Using GPAW with PBE0@PBE, we calculated the minimum direct gaps of 11 crystals that contain germanium. The results are tabulated here. Crystal structures were relaxed beforehand with r2SCAN+D3(BJ). No calculation enters the mean atomic mass, which is fixed by the formula.

| crystal | structure | minimum direct gap (eV) | mean atomic mass (u) |
|---|---|---|---|
| ZrGeTe4 | Cmc2_1 | 1.4 | 112.38 |
| La2GeBr2 | R-3m | 1.5 | 102.05 |
| GeSnSe3S | P3m1 | 1.8 | 76.72 |
| GeP | C2/m | 1.8 | 51.80 |
| GeSnO3 | C2/m | 2.3 | 47.87 |
| GeSn3S8 | P2/m | 2.6 | 57.10 |
| Ge2CO2 | I-4m2 | 3.6 | 37.85 |
| In2Ge4O11 | P-1 | 3.6 | 40.95 |
| Ga2Ge4O11 | P-1 | 4.6 | 35.64 |
| Al2Ge4O11 | P-1 | 5.0 | 30.62 |
| Ge2H2O3 | R-3 | 7.2 | 27.90 |

Where the minimum direct gap is larger, the mean atomic mass is usually lower. For GeSn3S8 and GeP, the trend is reversed: 2.6 eV against 1.8 eV in minimum direct gap, but 57.10 u against 51.80 u in mean atomic mass, so the mean atomic mass of GeSn3S8 is higher. Among all entries, Ge2H2O3 has the largest minimum direct gap at 7.2 eV, while ZrGeTe4 has the smallest at 1.4 eV. Minimum direct gap decreases monotonically along Al2Ge4O11 5.0 eV, Ga2Ge4O11 4.6 eV, In2Ge4O11 3.6 eV, where a single element moves down its group.